Calculated values only: lattice parameter a and c-axis phonon-limited hole mobility at 300 K of 6 crystals of space group I4/mmm, obtained with VASP at the r2SCAN level. For the mobility, the bands were fitted to HSE06 in VASP, and the electron–phonon couplings come from a GGA in Quantum ESPRESSO.

```
crystal    a (Å)  c-axis phonon-limited hole mobility at 300 K (cm²/(V s))
BaMg2Sb2  4.5720                                                     66.62
BaMg2As2  4.3282                                                     52.05
BaMg2P2   4.2314                                                     48.19
Zr2N2O    4.0140                                                      0.82
Hf2N2O    3.9815                                                      0.39
Ti2N2O    3.7709                                                      1.85
```

- Between Hf2N2O (0.39 cm²/(V s)) and BaMg2Sb2 (66.62 cm²/(V s)) lies the whole spread of c-axis phonon-limited hole mobility at 300 K in this table.
- A larger lattice parameter a tends to come with a higher c-axis phonon-limited hole mobility at 300 K in this set.
- Zr2N2O and Ti2N2O go against this: Zr2N2O has the larger lattice parameter a (4.0140 Å against 3.7709 Å), yet its c-axis phonon-limited hole mobility at 300 K is lower, 0.82 cm²/(V s) against 1.85 cm²/(V s).